### Volume per atom, maximum zone-centre phonon frequency without LO shift and minimum optical phonon frequency of crystals that contain oxygen

The table below lists volume per atom, maximum zone-centre phonon frequency without LO shift and minimum optical phonon frequency for 7 crystals that contain oxygen. These are calculated values, obtained with PET-OMat-S+D3(BJ) using UPET 0.3.1. The mean atomic mass column comes from the chemical formula alone, not from the calculations.

| crystal | structure | volume per atom (Å³) | max. phonon at Γ, no LO shift (cm⁻¹) | mean atomic mass (u) | min. optical phonon at Γ (cm⁻¹) |
|---|---|---|---|---|---|
| BaTiO3 | cubic perovskite | 12.9 | 464 | 47 | −219.2 |
| BaTa2Nb2O11 | R-3m | 17.1 | 973 | 54 | −48.6 |
| Cu2O | Pn-3m | 12.7 | 659 | 48 | 50.0 |
| TaNbP2O10 | Pm | 12.8 | 1054 | 35 | 58.8 |
| HfTiO4 | I4_1md | 11.5 | 800 | 48 | 65.5 |
| MgZn3O4 | I-42m | 12.1 | 539 | 36 | 134.3 |
| CrAsO4 | Cmcm | 11.5 | 876 | 32 | 141.1 |

Compare BaTiO3 with Cu2O: the volume per atom is 12.9 Å³ versus 12.7 Å³, nearly equal, but the minimum optical phonon frequency is −219.2 cm⁻¹ versus 50.0 cm⁻¹. The volume per atom and the minimum optical phonon frequency broadly run in opposite directions here. A larger volume per atom usually means a lower minimum optical phonon frequency, though not in every case. BaTa2Nb2O11 and BaTiO3 are a case where the trend breaks. Although BaTa2Nb2O11 has the larger volume per atom, at 17.1 Å³ versus 12.9 Å³, its minimum optical phonon frequency is higher, at −48.6 cm⁻¹ versus −219.2 cm⁻¹. A quick note on reading the phonon table: imaginary frequencies are listed as negative numbers, and any one of them means the structure isn't stable in this form.